## Crystals that contain lead: band gap, density, mean nearest-neighbour distance and formation energy

Using revPBE+D3(BJ) in CP2K 2026.2, band gap, density, mean nearest-neighbour distance and formation energy were calculated for 8 crystals that contain lead, and the table gives the results.

| crystal | band gap (eV) | density (g/cm³) | mean nearest-neighbour distance (Å) | formation energy (eV/atom) |
|---|---|---|---|---|
| CdPbTeSe (P3m1) | 0.63 | 6.137 | 2.8013 | -0.239 |
| MgPbS2 (P4/mmm) | 0.00 | 5.541 | 2.8054 | -1.017 |
| InPbS2 (P4/mmm) | 0.00 | 6.690 | 2.8811 | -0.594 |
| InPbSe2 (P4/mmm) | 0.00 | 7.487 | 2.9841 | -0.472 |
| Rb2SnPbCl6 (P4/mmm) | 1.34 | 3.328 | 3.0216 | -1.597 |
| Rb2SnPbBr6 (P4/mmm) | 0.92 | 3.995 | 3.1634 | -1.448 |
| CsPbI2Br (P4/mmm) | 1.21 | 4.671 | 3.3282 | -1.409 |
| Rb2SnPbI6 (P4/mmm) | 0.66 | 4.270 | 3.3701 | -1.250 |

A tendency is clear: where the band gap is larger, the density is mostly lower. Against the trend, the density of CdPbTeSe (6.137 g/cm³) is higher than that of MgPbS2 (5.541 g/cm³), even though the band gap of CdPbTeSe is larger, 0.63 eV against 0.00 eV. Step by step down the group, the band gap goes down: Rb2SnPbCl6 1.34 eV, Rb2SnPbBr6 0.92 eV, Rb2SnPbI6 0.66 eV. Taking the 3 crystals that contain tin as one group, their mean band gap is 0.97 eV, against 0.37 eV for the rest.